Crystals of three elements: calculated band gaps

For 10 crystals of three elements we collect here the band gaps, obtained from calculations with PBE in GPAW with local orbitals. Before these calculations, all structures were relaxed with r2SCAN. It should be kept in mind that the mean atomic mass follows from the formula alone and is not a computed result.

| crystal | structure | band gap (eV) | mean atomic mass (u) |
|---|---|---|---|
| Na2HgI4 | I-4 | 2.28 | 107.74 |
| Ba2PCl | R-3m | 1.23 | 85.27 |
| ScInN2 | P3m1 | 1.15 | 46.95 |
| CaCd2P2 | P-3m1 | 0.88 | 65.37 |
| CdHgS2 | Pmn2_1 | 0.28 | 94.28 |
| Pd2GeSn | Pmn2_1 | 0.00 | 101.05 |
| HgPt2Te3 | P-3m1 | 0.00 | 162.26 |
| Zr6GaTe2 | P-62m | 0.00 | 96.92 |
| CaZn2Sb2 | P-3m1 | 0.00 | 82.87 |
| Co2SiGe | P2_1 | 0.00 | 54.65 |

In this table, the mean atomic mass and the band gap show no clear relation to each other.